**Minimum direct gap, lattice parameter b and mean nearest-neighbour distance of crystals of space group P2/m**

We calculate the minimum direct gap, lattice parameter b and mean nearest-neighbour distance of 9 crystals of space group P2/m with LDA, running GPAW 26.7.0, and collect the results in this table.

```
crystal   minimum direct gap (eV)  b (Å)  mean nearest-neighbour distance (Å)
PtSnO4                      0.772   3.16                                1.980
YAlIn2N4                    1.025   3.25                                2.187
AlCdS2Cl                    1.609   3.42                                2.412
HfPtS4                      0.780   3.56                                2.417
ScCdS2Cl                    0.947   3.58                                2.514
InCdS2Cl                    0.763   3.66                                2.521
HfSeS                       0.449   3.61                                2.552
SnSeS                       0.867   3.71                                2.609
ScAgI4                      0.631   4.07                                2.853
```

PtSnO4 shows the smallest lattice parameter b (3.16 Å), while ScAgI4 shows the largest (4.07 Å). Crystals with a larger mean nearest-neighbour distance mostly have a larger lattice parameter b as well. The tendency does not hold for HfSeS and InCdS2Cl. Although HfSeS has a larger mean nearest-neighbour distance (2.552 Å, against 2.521 Å for InCdS2Cl), its lattice parameter b of 3.61 Å is smaller than the 3.66 Å of InCdS2Cl.